The table covers 8 indium-doped crystals that contain oxygen. Each row gives the change in volume per atom and distance to the site's neighbours as calculated with LDA in VASP.

| crystal | crystal structure | defect | change in volume (%) | mean distance to neighbours (Å) |
|---|---|---|---|---|
| PbO2 | Pbcn | In-doped, cell of 24 atoms | 0.017 | 2.16 |
| MgZn3Cd2O6 | P3m1 | In-doped, cell of 36 atoms | 0.289 | 2.06 |
| SnO2 | P4_2/mnm | In-doped, +3% biaxial strain in the (001) plane, cell of 24 atoms | 0.642 | 2.14 |
| SiGeSn2O8 | C2/m | In-doped, cell of 36 atoms | 0.945 | 2.10 |
| SnSiO4 | Cmmm | In-doped, cell of 24 atoms | 1.351 | 2.09 |
| Mg2ZnO3 | P3m1 | In-doped, cell of 36 atoms | 2.532 | 2.10 |
| FeCoC2O6 | R-3 | In-doped, cell of 40 atoms | 2.848 | 2.13 |
| Al4GaCuO8 | F-43m | In-doped, cell of 28 atoms | 3.732 | 2.12 |

In this table the distance to the site's neighbours and the change in volume per atom show no clear relation. In-doped PbO2 sits at the low end with a change in volume per atom of 0.017 %, and In-doped Al4GaCuO8 at the high end with 3.732 %.